# Table of density, formation energy and Young's modulus for crystals that contain palladium

The table holds calculated density, formation energy and Young's modulus. It covers 20 crystals that contain palladium. The calculations used PBEsol in the unnamed code.

```
crystal	density (g/cm³)	formation energy (eV/atom)	Young's modulus (GPa)
Pd3PtSe8 (R-3)	8.23	-0.2855	71
Pd6SiGe2 (P-6)	10.33	-0.6358	124
PdPtCl4 (Pc)	5.08	-0.4808	12
TaPdSi (P-62m)	11.80	-0.6153	273
PdSe (P4_2/m)	7.91	-0.3307	61
Mn4Co3Pd (P4/mmm)	8.74	0.0286	253
LiPd2Sn (Heusler)	9.20	-0.6665	69
PdIrGe2 (Pmc2_1)	11.82	-0.4540	203
ScInPdPt (F-43m)	11.20	-0.9161	105
Fe2Co3Pd3 (Fmmm)	10.17	0.0355	253
Pd3Si2 (P-3m1)	8.44	-0.5422	95
PdPtSi2 (P2_1/m)	10.09	-0.6942	203
Pd5Mo (P-62m)	11.96	-0.0835	179
PdPtTe4 (P-3m1)	9.32	-0.3856	86
PdGe (Pnma)	9.40	-0.5109	138
Ti2TaPd3Ge3 (Amm2)	9.80	-0.6502	212
Ni3Pd (P6_3/mmc)	10.16	0.0557	189
Ni3Pd2PtSi3 (Amm2)	9.98	-0.6963	189
Na4CuPdF8 (P-1)	3.83	-2.1387	43
Pd3Mo (I4/mmm)	11.88	-0.0901	275
```

The highest Young's modulus belongs to Pd3Mo, at 275 GPa. The lowest Young's modulus belongs to PdPtCl4, at 12 GPa. The Young's modulus and the density tend to rise together. A higher Young's modulus usually comes with a higher density. Compare Mn4Co3Pd and ScInPdPt. The Young's modulus of Mn4Co3Pd is higher: 253 GPa against 105 GPa. But its density is lower: 8.74 g/cm³ against 11.20 g/cm³.